The table lists the minimum direct gaps of 12 crystals of four elements, calculated with r2SCAN+D3(BJ)-ATM in the unnamed plane-wave code. All calculations use structures previously relaxed with PBE+D3(BJ). Of the quantities shown, the mean atomic mass is the one set by the formula alone.

| crystal | minimum direct gap (eV) | mean atomic mass (u) |
|---|---|---|
| Bi3Sb3Te5Se4 (Cm) | 0.172 | 129.7 |
| ScSbTeSe2 (R3m) | 0.695 | 90.5 |
| Mo4TeSe4S3 (Cm) | 1.220 | 77.0 |
| Sb2AsI2Cl (Pmc2_1) | 0.910 | 101.3 |
| Hf4PtSe2S8 (Cm) | 1.105 | 88.2 |
| GaTlSeS (P3m1) | 0.236 | 96.3 |
| GaInSeS (P3m1) | 0.959 | 73.9 |
| W3MoSeS7 (P3m1) | 1.127 | 79.2 |
| InSbTeSe2 (R3m) | 0.398 | 104.4 |
| WMo3Se3S5 (Cm) | 1.531 | 72.4 |
| In3TeSeS (Cm) | 0.733 | 97.2 |
| BiSb3Te5Se (R3m) | 0.252 | 129.1 |

Of all entries, WMo3Se3S5 reaches the largest minimum direct gap (1.531 eV) and Bi3Sb3Te5Se4 the smallest (0.172 eV). Crystals with a higher mean atomic mass mostly have a smaller minimum direct gap. The tendency fails for Sb2AsI2Cl and ScSbTeSe2. Although Sb2AsI2Cl has the higher mean atomic mass, 101.3 u against 90.5 u, its minimum direct gap of 0.910 eV is larger than the 0.695 eV of ScSbTeSe2. W3MoSeS7 is a further exception. Its mean atomic mass is higher than that of GaInSeS (79.2 u against 73.9 u), yet its minimum direct gap is larger than that of GaInSeS (1.127 eV against 0.959 eV). Averaged over the 3 crystals that contain molybdenum, the minimum direct gap is 1.293 eV, against 0.607 eV for the rest.